Table of elastic constant C11, elastic constant C12, volume per atom and elastic constant C13 for crystals that contain aluminium

For 10 crystals that contain aluminium, elastic constant C11, elastic constant C12, volume per atom and elastic constant C13 as calculated with EAM using LAMMPS 22 Jul 2025.

```
crystal             C11 (GPa)  C12 (GPa)  volume per atom (Å³)  C13 (GPa)
MgAlAu2 (P6_3/mmc)      101.8     113.34                19.297      66.64
Ti7Al4Ag3 (P4mm)        152.7      49.06                17.534      67.88
Al7Ag (P-6m2)           138.6      76.84                16.958      57.24
Al2CuPt (P-3m1)          54.0      89.04                16.696      62.61
Al6Ag (R-3)             125.6      71.84                16.663      69.06
Al3Co (R-3m)            127.3      55.18                14.071      43.38
Al2Cu5Pt (R-3m)         173.9      74.67                12.896      47.85
AlCu2Pt (R3m)           208.1     112.88                12.817      90.53
AlCo4Ni2Pt (R-3m)       300.3     145.48                11.795     111.97
AlCoNi (P3m1)           317.4     148.75                11.724     107.61
```

Where elastic constant C11 is higher, volume per atom is mostly smaller. Against the trend, Ti7Al4Ag3 has a higher elastic constant C11 than Al6Ag, 152.7 GPa against 125.6 GPa, while its volume per atom of 17.534 Å³ is larger than the 16.663 Å³ of Al6Ag.

For the 3 crystals that contain cobalt, the mean volume per atom is 12.530 Å³, compared with 16.123 Å³ for the rest. MgAlAu2 tops the table in volume per atom with 19.297 Å³, and AlCoNi comes last with 11.724 Å³.